I ran WC calculations in GPAW 26.7.0 for 10 films with (100) faces, and the table collects the resulting ionisation energy and electron affinity. For the structures themselves, a relaxation with r2SCAN was done first, and these calculations start from it.

| crystal | crystal structure | film | ionisation energy (eV) | electron affinity (eV) |
|---|---|---|---|---|
| Ga2AgAsSe2(100) | I-4m2 | 4.0 Å | 4.3 | 4.2 |
| CdSn4Se5(100) | I4/m | 9.3 Å | 4.4 | 3.7 |
| BaH2(100) | Pnma | 6.6 Å | 4.7 | 2.1 |
| Ga5Sb3As2(100) | Imm2 | 6.3 Å | 4.7 | 4.5 |
| Ag2S3(100) | Fdd2 | 15.0 Å | 5.3 | 4.4 |
| P3N5(100) | Imm2 | 5.2 Å | 5.4 | 4.5 |
| MgZn2Te3(100) | Imm2 | 8.7 Å | 5.4 | 3.4 |
| TiWO5(100) | Pmn2_1 | 7.6 Å | 7.1 | 5.0 |
| TiO2(100) | rutile | 9.2 Å | 7.7 | 5.3 |
| SiGeO4(100) | Cmmm | 9.2 Å | 7.8 | 5.2 |

SiGeO4(100) has the highest ionisation energy, at 7.8 eV, while Ga2AgAsSe2(100) has the lowest, at 4.3 eV. On the whole, the electron affinity rises along with the ionisation energy: where the ionisation energy is higher, the electron affinity is usually larger too. An example that does not fit is MgZn2Te3(100) against Ga5Sb3As2(100): 5.4 eV against 4.7 eV in ionisation energy, but 3.4 eV against 4.5 eV in electron affinity, so the electron affinity of MgZn2Te3(100) is smaller. Splitting the table helps here: the 3 crystals that contain oxygen average 7.5 eV in ionisation energy, the others 4.9 eV.